Calculated work function and surface energy for a set of films with (001) faces

The table lists 17 films with (001) faces. For each, the work function and surface energy come from PBEsol calculations run in Quantum ESPRESSO.

| crystal | crystal structure | film | work function (eV) | surface energy (J/m²) |
|---|---|---|---|---|
| NiCu2(001) | Immm | 11.2 Å | 4.71 | 2.05 |
| PdSeS(001) | P2_1/c | 5.6 Å | 5.03 | 0.67 |
| VC(001) | rock salt | 18.5 Å | 4.34 | 1.51 |
| Ta2NbC3(001) | I4/mmm | 20.0 Å | 3.85 | 1.66 |
| WMo(001) | Pmmm | 6.7 Å | 4.84 | 3.44 |
| W2Mo(001) | I4/mmm | 14.2 Å | 4.21 | 4.35 |
| Zr4HfN5(001) | I4/m | 9.1 Å | 2.21 | 1.71 |
| CoRh(001) | C2/m | 12.9 Å | 4.78 | 2.70 |
| ZrSi2(001) | Cmcm | 3.7 Å | 4.23 | 1.81 |
| RuO2(001) | Pa-3 | 9.6 Å | 5.08 | 1.78 |
| Fe3Co2(001) | I4/mmm | 7.0 Å | 4.13 | 2.98 |
| Zn2Al3(001) | C2/m | 17.9 Å | 4.26 | 1.08 |
| Al2Cu(001) | P2/m | 19.7 Å | 4.34 | 1.10 |
| Hf3S4(001) | C2/m | 5.6 Å | 3.70 | 0.51 |
| Ir(001) | fcc | 7.7 Å | 5.69 | 3.35 |
| Al2Cu3(001) | C2/m | 12.7 Å | 4.29 | 1.68 |
| RuGe(001) | P2_13 | 9.7 Å | 4.67 | 1.92 |

Of the crystals in the table, Ir(001) has the largest work function, 5.69 eV, and Zr4HfN5(001) the smallest work function, 2.21 eV. I see no clear link between the surface energy and the work function here. For Zr4HfN5(001) and Al2Cu3(001), the surface energy hardly differs (1.71 J/m², 1.68 J/m²), while the work function does (2.21 eV, 4.29 eV).